In this round I calculated mean nearest-neighbour distance, minimum direct gap and density for 9 crystals that contain sulfur using VASP 6.6.1 with PBEsol, and I list the values here. Unlike the other columns, the mean atomic mass needs no calculation beyond the formula.

| crystal | structure | mean nearest-neighbour distance (Å) | mean atomic mass (u) | minimum direct gap (eV) | density (g/cm³) |
|---|---|---|---|---|---|
| MgS | P3m1 | 2.45 | 28.18 | 3.32 | 2.077 |
| CaAl2S4 | spinel | 2.48 | 31.75 | 2.59 | 2.548 |
| VCu3SeS3 | R3m | 2.24 | 52.09 | 1.35 | 4.475 |
| BaSnS2 | R-3m | 3.01 | 80.04 | 1.26 | 4.723 |
| Zr3HfS8 | I-42m | 2.50 | 59.05 | 1.01 | 4.885 |
| SbPS4 | I-4 | 2.17 | 46.83 | 0.86 | 3.383 |
| ZnInPS | R3m | 2.39 | 60.81 | 0.70 | 4.477 |
| Ba3SrTaNbS9 | P3m1 | 2.58 | 70.80 | 0.45 | 4.420 |
| GaAuS3 | Cc | 2.36 | 72.57 | 0.39 | 6.120 |

I see a general tendency for a larger minimum direct gap to go with a lower mean atomic mass. The trend fails for BaSnS2 and ZnInPS. BaSnS2 leads in minimum direct gap, 1.26 eV to 0.70 eV, and yet its mean atomic mass of 80.04 u is higher than the 60.81 u of ZnInPS. The minimum direct gap ranges from 0.39 eV for GaAuS3 to 3.32 eV for MgS.